## Computed volume per atom and density of crystals that contain magnesium

Calculations with PBEsol in VASP 6.6.1 give the volume per atom and density of 12 crystals that contain magnesium. The table collects the results. The mean atomic mass is not a result of the calculations. It follows directly from the formula.

```
crystal     structure  mean atomic mass (u)  volume per atom (Å³)  density (g/cm³)
MgTl        CsCl type                   114                 23.88            7.952
MgTlBr5        P4/mmm                    90                 27.14            5.491
MgTe      zinc blende                    76                 33.37            3.780
MgCd           P4/mmm                    68                 20.64            5.500
LaMg2     cubic Laves                    63                 27.26            3.808
MgSe             Imm2                    52                 26.23            3.269
Mg3Te          I4/mmm                    50                 23.37            3.562
MgTiCl6            C2                    36                 25.14            2.352
Mg3Zn5O8           Cm                    33                 11.86            4.617
MgGaF5           P2/m                    27                 11.85            3.783
CaMgF4          F-43m                    23                 11.76            3.304
MgH2              P-1                     9                 11.21            1.300
```

The density spans a range from 1.300 g/cm³ for MgH2 to 7.952 g/cm³ for MgTl. A trend is visible. Crystals with a higher mean atomic mass mostly show a higher density. Not every pair follows this. MgSe has a mean atomic mass of 52 u, and MgGaF5 one of 27 u. The density of MgSe is lower, however, at 3.269 g/cm³ compared with 3.783 g/cm³. MgSe is less dense than MgGaF5 despite heavier atoms. Its volume per atom is 26.23 Å³, whereas that of MgGaF5 is 11.85 Å³. The greater volume explains the lower density.